Maximum atomic spin moments of crystals of space group Pm

The table below lists the maximum atomic spin moments of 7 crystals of space group Pm, calculated with r2SCAN in VASP 6.6.1. Each crystal structure was first relaxed with PBEsol, and the calculations were then performed on the relaxed structures. The mean atomic mass is determined by the formula and does not depend on the calculations.

```
crystal       mean atomic mass (u)  max. spin moment of an atom (μB)
Mg2CdCuO4                    36.07                             0.646
Co5Pd3                       76.74                             2.020
FeCoNiPd                     69.97                             3.020
MnFe5Co2NiPt                 70.58                             3.028
Fe2Co3Ni6Pt                  69.64                             3.039
FeCo2Pd5                     88.23                             3.268
Mn5Ni4Pt3                    91.23                             3.769
```

- If the crystals are compared in pairs, the one with the higher mean atomic mass usually also has the larger maximum atomic spin moment.
- Compare Co5Pd3 with Fe2Co3Ni6Pt: Co5Pd3 has the higher mean atomic mass (76.74 u against 69.64 u) but the smaller maximum atomic spin moment (2.020 μB against 3.039 μB).
- Of the crystals in the table, 4 contain nickel. Their mean maximum atomic spin moment is 3.214 μB, whereas that of the rest is 1.978 μB.